## Films with (010) faces that contain phosphorus: electron affinity and ionisation energy

Calculations with CP2K 2026.2 at the LDA level have now been completed for 9 films with (010) faces that contain phosphorus, and the table gives their electron affinity and ionisation energy. The crystal structures used here had been relaxed beforehand with PBEsol.

```
crystal	crystal structure	film	electron affinity (eV)	ionisation energy (eV)
Ag3SnP7(010)	P2_1/m	11.0 Å	5.15	5.27
AlB3As2P2(010)	Cm	8.5 Å	4.87	5.29
Ga2In2BiP3(010)	Cm	6.1 Å	4.83	5.01
Ga2InAsP2(010)	Imm2	18.0 Å	4.59	5.11
In3Sb2P(010)	Imm2	20.1 Å	4.56	4.67
Al2GaIn3As3P3(010)	Cm	12.3 Å	4.22	5.32
Ga4InAs2P3(010)	Cm	7.9 Å	4.20	5.23
AlIn2Sb2P(010)	Cm	8.8 Å	4.13	5.11
Ga4SbAsP2(010)	Cm	4.0 Å	3.86	5.37
```

Across these crystals, ionisation energy does not follow electron affinity in any obvious way.